Crystals of two elements: volume per atom, density and density of states near the Fermi level

The table below gives calculated volume per atom, density and density of states near the Fermi level for 7 crystals of two elements, obtained with PBE as implemented in GPAW 26.7.0. Please note that the mean atomic mass is fixed by the formula alone and is not one of the calculated quantities.

| crystal | structure | volume per atom (Å³) | mean atomic mass (u) | density (g/cm³) | DOS within 0.2 eV of the Fermi level (states/eV per atom) |
|---|---|---|---|---|---|
| SnPb | zinc blende | 40.013 | 163.0 | 6.76 | 0.214 |
| In4Au | Ccce | 25.731 | 131.2 | 8.47 | 0.403 |
| NbSb2 | C2/m | 22.955 | 112.1 | 8.11 | 0.162 |
| NbRu2 | cubic Laves | 15.573 | 98.3 | 10.49 | 1.255 |
| ZrCu5 | F-43m | 13.773 | 68.2 | 8.22 | 0.571 |
| Co2Ge | P6_3/mmc | 11.610 | 63.5 | 9.08 | 1.098 |
| RhO2 | rutile | 10.772 | 45.0 | 6.93 | 0.651 |

The values of volume per atom span from 10.772 Å³ (RhO2) up to 40.013 Å³ (SnPb). In this set, mean atomic mass and volume per atom give one and the same ranking of the crystals.

With PBE, volumes generally come out slightly above measured values, and densities slightly below.